Table of maximum gap near the Fermi level and maximum atomic spin moment for point defects in crystals that contain oxygen

The following table holds the maximum gap near the Fermi level and maximum atomic spin moment of 18 point defects in crystals that contain oxygen. Each value was obtained from an LDA calculation in VASP.

```
crystal     crystal structure                                                                 defect  max. gap near the Fermi level (eV)  max. spin moment of an atom (μB)
Zn2GeSnO6                  R3                                                               12.5% Li                               2.208                              0.04
AgTcO4                 I4_1/a                                           Ag vacancy, cell of 23 atoms                               1.496                              0.19
GeO2                   P3_221                                                               16.7% Al                               3.333                              0.22
Ga3InCu4O8               C2/m                             Ga vacancy (site 1 of 2), cell of 31 atoms                               0.808                              0.22
SiGeO4                     Pc                                              B-doped, cell of 24 atoms                               4.232                              0.25
CdH2O2                      –                                                         7.14% P, sheet                               1.281                              0.28
Mg2Zn3O5                   Cm                                             Ag-doped, cell of 30 atoms                               1.181                              0.29
CaMg3O8                   R-3                                           Mg vacancy, cell of 23 atoms                               3.226                              0.30
Al3GaO6                    R3                                             Ge-doped, cell of 40 atoms                               3.506                              0.31
ScAlO3                    R3c                                             Ge-doped, cell of 40 atoms                               3.743                              0.31
Y2O3                     R-3c                                             As-doped, cell of 30 atoms                               1.875                              0.32
AlGaBi2O6                  R3                                             Sn-doped, cell of 40 atoms                               1.384                              0.33
Mg2TiO4                P4_122                                              F-doped, cell of 28 atoms                               3.358                              0.37
ZrHfO4                  P-4m2  Hf vacancy, +2.4% biaxial strain in the (001) plane, cell of 47 atoms                               3.461                              0.47
MgZnO2                    R3m                                             Cu-doped, cell of 32 atoms                               0.807                              0.55
SrRuP2O8                 C2/m                                                                12.5% N                               0.876                              0.56
HfMnO3                    R3c                                           Hf vacancy, cell of 39 atoms                               0.217                              4.22
Gd2O3                   P-3m1                                                                5.56% N                               2.356                              6.78
```

The maximum gap near the Fermi level ranges from 0.217 eV for the Hf vacancy in HfMnO3 to 4.232 eV for B-doped SiGeO4. No clear trend links the maximum gap near the Fermi level to the maximum atomic spin moment here.